**Crystals that contain arsenic: band gaps**

For this exercise I calculated the band gaps of 7 crystals that contain arsenic with PBE+D3(BJ), running CP2K, and collected the results in the table below. I took crystal structures that had already been relaxed with PBEsol. The formula alone fixes the mean atomic mass, so this column does not depend on the calculations.

\begin{tabular}{lrrr}
\hline
crystal & structure & mean atomic mass (u) & band gap (eV) \\
\hline
Ga2InAs3 & Cmc2\_1 & 79.8 & 0.0 \\
B4SbAs2P & P-42m & 43.2 & 1.0 \\
Al2In3Sb4As & R3m & 96.0 & 0.0 \\
AlInAs2 & P-6m2 & 72.9 & 0.0 \\
In2AsP & P-4m2 & 83.9 & 0.1 \\
As2O3 & Pccn & 39.6 & 3.0 \\
AlAsO4 & P3\_121 & 27.7 & 3.9 \\
\hline
\end{tabular}

Crystals with a higher mean atomic mass mostly have a smaller band gap. Not every pair fits. The band gap of In2AsP is larger than that of AlInAs2 (0.1 eV against 0.0 eV), although the mean atomic mass of In2AsP is higher (83.9 u against 72.9 u). The 4 crystals that contain indium have a mean band gap of 0.0 eV. For the others the mean is 2.6 eV.